**Computed lattice parameter c and volume per atom of crystals of space group Ccce**

This table records the calculated lattice parameter c and volume per atom for 10 crystals of space group Ccce. All calculations were done with PBEsol in VASP.

| crystal | c (Å) | volume per atom (Å³) |
|---|---|---|
| AgPb4 | 6.7894 | 28.12 |
| IrSn4 | 6.3240 | 22.75 |
| La2WO6 | 5.7275 | 14.63 |
| AuSb4 | 6.5125 | 26.08 |
| Ag4Au | 5.3432 | 18.65 |
| ZnAl4 | 5.5169 | 17.46 |
| Al4Pt | 5.5332 | 17.40 |
| Cd4Pt | 6.1637 | 23.21 |
| AuPb4 | 6.7750 | 28.23 |
| Ga4Ag | 5.5741 | 18.18 |

A larger volume per atom tended to go with a larger lattice parameter c in this set. Ag4Au did not follow this tendency. Its volume per atom was larger than that of La2WO6 (18.65 Å³ against 14.63 Å³), yet its lattice parameter c was smaller, at 5.3432 Å against 5.7275 Å. The largest volume per atom in the table was found for AuPb4 (28.23 Å³), the smallest volume per atom for La2WO6 (14.63 Å³).